# Distance to the site's neighbours and change in volume per atom of point defects in crystals that contain tantalum

This memo reports distance to the site's neighbours and change in volume per atom for 11 point defects in crystals that contain tantalum. All values come from PBE calculations in VASP 6.6.1.

| crystal | crystal structure | defect | mean distance to neighbours (Å) | change in volume (%) |
|---|---|---|---|---|
| Ta3NbO10 | Pm | 10% N | 1.95 | 0.735 |
| BaSrTa2O6 | P4/mmm | 16.7% N | 2.02 | -0.009 |
| TaSi3C4 | P3m1 | 12.5% N | 2.05 | -1.076 |
| Ta2AlMoN2 | P4mm | F-doped, cell of 24 atoms | 2.39 | 1.460 |
| Ba2ScTaO6 | Amm2 | 8.33% P | 2.44 | 6.807 |
| Ta2AsP | Imm2 | 11.1% Si, −1% biaxial strain in the (001) plane | 2.57 | 0.102 |
| TaNbP2 | Cm | 12.5% Si | 2.60 | 0.801 |
| TaAlRu2 | P4/mmm | 25% Ge | 2.64 | -0.029 |
| TaCo2 | cubic Laves | 25% Mo | 2.79 | -1.240 |
| Ta3Nb3Ga4 | Amm2 | 25% Sn | 2.82 | 4.619 |
| Ti3TaSi4 | Pmmm | 12.5% As | 2.83 | 2.042 |

In this set the distance to the site's neighbours does not follow the change in volume per atom in any clear way. Splitting the table, the 3 crystals that contain oxygen give a mean distance to the site's neighbours of 2.14 Å, the remaining ones 2.59 Å. At 2.83 Å, the distance to the site's neighbours of Ti3TaSi4 with 12.5% As is the largest in the set. Ta3NbO10 with 10% N has the smallest, 1.95 Å.